## Films that contain potassium: electron affinity and minimum direct gap

Calculated values of the electron affinity and minimum direct gap are reported here for 8 films that contain potassium. All calculations used LDA as implemented in VASP.

| crystal | crystal structure | film | electron affinity (eV) | minimum direct gap (eV) |
|---|---|---|---|---|
| KLiNb2O6(0001) | – | 9 Å, K at the surface | 0.471 | 3.366 |
| KNaH2(110) | P4/mmm | 15.4 Å | 1.463 | 2.605 |
| K2BrCl(10-10) | R-3m | 7.6 Å | 2.623 | 2.576 |
| CsKO(110) | half-Heusler | 7.0 Å | 1.640 | 1.167 |
| K2PtS2(010) | Immm | 13.7 Å | 3.676 | 1.080 |
| K2Se3(110) | Cmc2_1 | 12.0 Å | 3.537 | 0.881 |
| K3Sb(110) | Fm-3m | 14.5 Å | 2.615 | 0.504 |
| KMo3S3(0001) | P6_3/m | 8.8 Å | 4.502 | 0.174 |

Among the crystals listed, KLiNb2O6(0001) has the largest minimum direct gap (3.366 eV) and KMo3S3(0001) the smallest (0.174 eV). As a rule, though not without exception, the crystals with a larger electron affinity show a smaller minimum direct gap.

The tendency does not hold for K2PtS2(010) compared with K3Sb(110). Although the electron affinity of K2PtS2(010) is larger, 3.676 eV as opposed to 2.615 eV, its minimum direct gap of 1.080 eV is larger than the 0.504 eV of K3Sb(110). Although their electron affinity is almost equal, at 2.623 eV for K2BrCl(10-10) and 2.615 eV for K3Sb(110), the two differ markedly in minimum direct gap: 2.576 eV against 0.504 eV.